The volume per atom, density of states near the Fermi level and density below were calculated for 6 crystals of space group P6_3mc with vdW-DF-C09, using SIESTA 5.4.2. Unlike the other columns, mean atomic mass is taken from the formula rather than calculated.

| crystal | volume per atom (Å³) | DOS within 0.2 eV of the Fermi level (states/eV per atom) | mean atomic mass (u) | density (g/cm³) |
|---|---|---|---|---|
| TaSeS | 19.893 | 0.78 | 97.33 | 8.1 |
| SnTeSe | 28.304 | 0.62 | 108.43 | 6.4 |
| BaReO3 | 14.885 | 0.48 | 74.31 | 8.3 |
| SrReO3 | 13.912 | 0.44 | 64.37 | 7.7 |
| TaNbCN | 11.031 | 0.31 | 74.97 | 11.3 |
| LuCuSn | 19.898 | 0.16 | 119.08 | 9.9 |

The highest density of states near the Fermi level belongs to TaSeS (0.78 states/eV per atom), the lowest to LuCuSn (0.16 states/eV per atom). By and large, the crystals with the higher density of states near the Fermi level are those with the lower density. TaSeS and SnTeSe break the pattern. The density of states near the Fermi level of TaSeS is higher (0.78 states/eV per atom against 0.62 states/eV per atom), but its density is higher (8.1 g/cm³ against 6.4 g/cm³).